The table lists the ionisation energy, band gap and electron affinity of 7 films with (001) faces, calculated with r2SCAN+D3(BJ) in VASP 6.6.1. The structures used here are those relaxed with r2SCAN.

| crystal | crystal structure | film | ionisation energy (eV) | band gap (eV) | electron affinity (eV) |
|---|---|---|---|---|---|
| CdO(001) | rock salt | 11.8 Å | 4.98 | 0.196 | 4.8 |
| SiGeO4(001) | P-42_1m | 16.7 Å | 6.63 | 1.647 | 5.0 |
| Sb2O3(001) | Pccn | 10.8 Å | 5.37 | 2.077 | 3.3 |
| GeO2(001) | P4_12_12 | 10.8 Å | 8.34 | 2.752 | 5.6 |
| PbF2(001) | P4_12_12 | 8.0 Å | 6.77 | 4.984 | 1.8 |
| CaSO4(001) | Cmcm | 10.5 Å | 7.46 | 6.335 | 1.1 |
| MgF2(001) | rutile | 7.5 Å | 8.16 | 6.896 | 1.3 |

In most cases, a crystal whose ionisation energy is higher also has a larger band gap. Compare GeO2(001) with CaSO4(001): the ionisation energy is 8.34 eV and 7.46 eV, so GeO2(001) has the higher ionisation energy. The band gap of GeO2(001) (2.752 eV) is nevertheless smaller than that of CaSO4(001) (6.335 eV). The largest band gap belongs to MgF2(001) (6.896 eV), the smallest band gap to CdO(001) (0.196 eV).